### Table of calculated formation energy and volume per atom: crystals of space group P-6m2

The table reports formation energy and volume per atom for 10 crystals of space group P-6m2. These values were not measured but calculated, with rev-vdW-DF2 in VASP 6.6.1. The mean atomic mass listed in the table is obtained from the formula alone, not from the calculations.

| crystal | mean atomic mass (u) | formation energy (eV/atom) | volume per atom (Å³) |
|---|---|---|---|
| GaB5Sb3N3 | 44 | 1.196 | 15.49 |
| GaB5As3N3 | 33 | 0.551 | 13.87 |
| GaB5P3N3 | 22 | 0.140 | 13.22 |
| ReSnTe4 | 136 | 0.139 | 28.33 |
| WSnTe4 | 135 | 0.031 | 28.11 |
| AlInTe2 | 99 | -0.318 | 33.76 |
| WAsF | 93 | -0.385 | 15.80 |
| HfW3Te2Se6 | 122 | -0.537 | 22.66 |
| W2MoSnS8 | 70 | -0.715 | 18.97 |
| MgPbS2 | 74 | -0.816 | 29.74 |

The largest volume per atom in the table is found for AlInTe2 (33.76 Å³), and the smallest volume per atom for GaB5P3N3 (13.22 Å³). A broad positive relation between mean atomic mass and volume per atom is seen: the crystals with a higher mean atomic mass mostly show a larger volume per atom. An exception to this tendency is provided by HfW3Te2Se6 and MgPbS2: HfW3Te2Se6 has the higher mean atomic mass of the two (122 u against 74 u), yet its volume per atom (22.66 Å³) is smaller than that of MgPbS2 (29.74 Å³). Along the series GaB5P3N3 13.22 Å³, GaB5As3N3 13.87 Å³, GaB5Sb3N3 15.49 Å³, in which one element is replaced by the next member of its group, the volume per atom rises at each step. The 3 crystals that contain gallium have a mean volume per atom of 14.19 Å³, compared with 25.34 Å³ for the remaining crystals.